Young's modulus and static permittivity across a set of crystals that contain calcium

Using VASP 6.6.1 with PBE, the Young's modulus and static permittivity were calculated for 7 crystals that contain calcium. The table below shows what came out.

\begin{tabular}{lrrr}
\hline
crystal & structure & Young's modulus (GPa) & static relative permittivity \\
\hline
CaCdAsBr & Pmm2 & 14.84 & 10 \\
Ba3CaBr8 & Pm-3m & 18.25 & 12 \\
Ca2SeS & P-6m2 & 35.34 & 8 \\
CaMgC4 & Cm & 44.61 & 14 \\
Ba2CaWO6 & I4/m & 59.86 & 29 \\
SrCaNCl & R3m & 79.97 & 15 \\
BaCaTi4Pb2O12 & Amm2 & 103.58 & 29 \\
\hline
\end{tabular}

The crystal with the highest Young's modulus is BaCaTi4Pb2O12 (103.58 GPa), and the one with the lowest Young's modulus is CaCdAsBr (14.84 GPa). The Young's modulus and the static permittivity tend to go together here. In most cases, a crystal whose Young's modulus is higher also has a static permittivity that is higher, although there can be exceptions. Ca2SeS does not follow this pattern. Its Young's modulus of 35.34 GPa is higher than the 14.84 GPa of CaCdAsBr, yet its static permittivity, 8, is lower than that of CaCdAsBr (10).